**Computed mean nearest-neighbour distance and maximum atomic spin moment of crystals that contain tantalum**

Below you find the mean nearest-neighbour distance and maximum atomic spin moment for 7 crystals that contain tantalum. The numbers are calculated values. We used PBEsol in VASP. The mean atomic mass is listed for comparison. It is worked out from the formula alone.

| crystal | structure | mean nearest-neighbour distance (Å) | max. spin moment of an atom (μB) | mean atomic mass (u) |
|---|---|---|---|---|
| TaVO4 | P2_1/c | 1.982 | 1.7 | 49 |
| TaCrWN3 | P-6 | 2.039 | 2.1 | 76 |
| TaCrWN3 | P3m1 | 2.122 | 0.1 | 76 |
| Ta4CrW3N8 | P3m1 | 2.157 | 2.3 | 90 |
| TaVSe2O2 | Cmmm | 2.167 | 1.4 | 70 |
| TaV2Mn3Sn2 | Amm2 | 2.568 | 1.8 | 86 |
| TaCrTe4 | Cmmm | 2.654 | 2.6 | 124 |

The largest maximum atomic spin moment belongs to TaCrTe4 (2.6 μB). The smallest maximum atomic spin moment belongs to TaCrWN3 (P3m1) (0.1 μB). Crystals with a larger maximum atomic spin moment tend to have a higher mean atomic mass as well. The tendency does not always hold. For TaVO4 the maximum atomic spin moment is 1.7 μB, for TaCrWN3 (P3m1) it is 0.1 μB. The mean atomic mass of TaVO4 is 49 u, which is lower than the 76 u of TaCrWN3 (P3m1).

These results say nothing about whether each crystal can be made. Some of them exist only on paper.